The table lists surface energy, density of states near the Fermi level, work function and net spin moment per atom for 8 films with (10-10) faces, calculated with LDA in VASP.

| crystal | crystal structure | film | surface energy (J/m²) | DOS within 0.2 eV of the Fermi level (states/eV per atom) | work function (eV) | net moment per atom (μB) |
|---|---|---|---|---|---|---|
| SmTe(10-10) | NiAs type | 7.6 Å | 0.680 | 5.2 | 3.94 | 3.0 |
| TiFe2(10-10) | P6_3/mmc | 11.9 Å | 3.232 | 1.4 | 4.35 | 0.4 |
| NbMnGe(10-10) | P-62m | 5.5 Å | 2.876 | 0.9 | 4.42 | 0.4 |
| LiFeS2(10-10) | P-3m1 | 5.8 Å | 0.533 | 0.4 | 5.09 | 0.0 |
| NiPd(10-10) | R-3m | 5.3 Å | 2.257 | 1.8 | 5.21 | 0.5 |
| MnNiS2(10-10) | R-3m | 3.8 Å | 0.179 | 0.7 | 5.31 | 0.3 |
| CoPd(10-10) | P-3m1 | 6.8 Å | 2.105 | 1.2 | 5.39 | 1.0 |
| NiPt(10-10) | R-3m | 4.6 Å | 2.449 | 1.9 | 5.66 | 0.5 |

The table shows a tendency toward a larger net spin moment per atom in crystals with a higher density of states near the Fermi level. Against the tendency: density of states near the Fermi level 1.8 states/eV per atom for NiPd(10-10) and 1.2 states/eV per atom for CoPd(10-10), net spin moment per atom 0.5 μB and 1.0 μB. The net spin moment per atom of NiPd(10-10) is thus smaller despite its higher density of states near the Fermi level.